I ran 12 point defects in crystals that contain silicon through VASP 6.6.1 at the r2SCAN level. The table gives their gap between filled and empty levels, outward shift of the neighbours and defect formation energy.

<table>
<tr><th>crystal</th><th>crystal structure</th><th>defect</th><th>gap between filled and empty levels (eV)</th><th>mean outward shift of neighbours (Å)</th><th>defect formation energy (eV)</th></tr>
<tr><td>Si7SnC8</td><td>Pm</td><td>C-on-Si antisite (site 5 of 7), cell of 32 atoms</td><td>1.61</td><td>-0.164</td><td>4.6</td></tr>
<tr><td>Mg2TiSiO6</td><td>R3</td><td>Ti vacancy, cell of 39 atoms</td><td>0.00</td><td>0.171</td><td>15.0</td></tr>
<tr><td>SiGeO4</td><td>C222_1</td><td>O vacancy (site 1 of 2), cell of 23 atoms</td><td>5.18</td><td>-0.285</td><td>4.2</td></tr>
<tr><td>WMo2Si6</td><td>C222</td><td>W vacancy, cell of 35 atoms</td><td>0.00</td><td>-0.074</td><td>2.7</td></tr>
<tr><td>LaAlSi</td><td>I4_1md</td><td>La-on-Al antisite, cell of 30 atoms</td><td>0.00</td><td>0.189</td><td>2.5</td></tr>
<tr><td>Li2SiO3</td><td>Cmc2_1</td><td>O vacancy (4-fold site), cell of 35 atoms</td><td>4.65</td><td>-0.193</td><td>6.1</td></tr>
<tr><td>Si3SnO8</td><td>Cmmm</td><td>O vacancy (next to 1 O, 2 Si and 1 Sn), cell of 23 atoms</td><td>3.43</td><td>-0.208</td><td>4.2</td></tr>
<tr><td>Ru4Si3Ge</td><td>R3</td><td>Si vacancy, cell of 31 atoms</td><td>0.00</td><td>-0.038</td><td>3.0</td></tr>
<tr><td>Si4Ge3Sn</td><td>Pmm2</td><td>Ge-on-Sn antisite, cell of 32 atoms</td><td>0.68</td><td>-0.134</td><td>-0.4</td></tr>
<tr><td>HfSiC2</td><td>P3m1</td><td>C vacancy (site 4 of 6), cell of 35 atoms</td><td>0.00</td><td>-0.068</td><td>2.2</td></tr>
<tr><td>NaSi2</td><td>P4_132</td><td>Na-on-Si antisite, cell of 24 atoms</td><td>0.00</td><td>0.437</td><td>1.1</td></tr>
<tr><td>SiGe2SnO8</td><td>Cmmm</td><td>Ge vacancy, cell of 23 atoms</td><td>0.00</td><td>0.112</td><td>11.6</td></tr>
</table>

There is a rough inverse trend. A larger outward shift of the neighbours mostly comes with a smaller gap between filled and empty levels. The O vacancy in Li2SiO3 and the O vacancy in Si3SnO8 go against this. The O vacancy in Li2SiO3 has the larger outward shift of the neighbours of the two (-0.193 Å against -0.208 Å), but its gap between filled and empty levels is larger: 4.65 eV against 3.43 eV. Of all these crystals, the Na-on-Si antisite in NaSi2 has the largest outward shift of the neighbours and the O vacancy in SiGeO4 the smallest. The values are 0.437 Å and -0.285 Å. The defect energies assume neutral defects. Atoms are exchanged with the pure elements.